## Calculated band gap and formation energy for crystals of space group P4/nmm

Here we collect 10 crystals of space group P4/nmm. For each, the band gap and formation energy were calculated with r2SCAN+D3(BJ), using VASP.

```
crystal    band gap (eV)  formation energy (eV/atom)
BaSnF4              3.81                      -3.385
BaPbF4              4.63                      -3.381
SrPbF4              4.62                      -3.335
CaPbF4              4.56                      -3.249
Sr2FeClO3           0.00                      -2.668
LaTe2               0.00                      -1.651
Cd2FeClO3           0.00                      -1.270
CuSnO2              0.00                      -0.976
TiNbSe              0.00                      -0.872
PCl5                1.57                      -0.730
```

There is a general tendency for the formation energy to be lower in crystals whose band gap is larger. Compare PCl5 with Sr2FeClO3. Although the band gap of PCl5 (1.57 eV) is larger than that of Sr2FeClO3 (0.00 eV), the formation energy of PCl5 (-0.730 eV/atom) is higher than that of Sr2FeClO3 (-2.668 eV/atom).

A similar case involves SrPbF4 and BaSnF4. Comparing the two, SrPbF4 has the larger band gap at 4.62 eV, whereas BaSnF4 has 3.81 eV. Even so, the formation energy of SrPbF4 is higher than that of BaSnF4, -3.335 eV/atom against -3.385 eV/atom. The series CaPbF4 4.56 eV, SrPbF4 4.62 eV, BaPbF4 4.63 eV changes only one element, taken from successive rows of one group. The band gap grows at every step.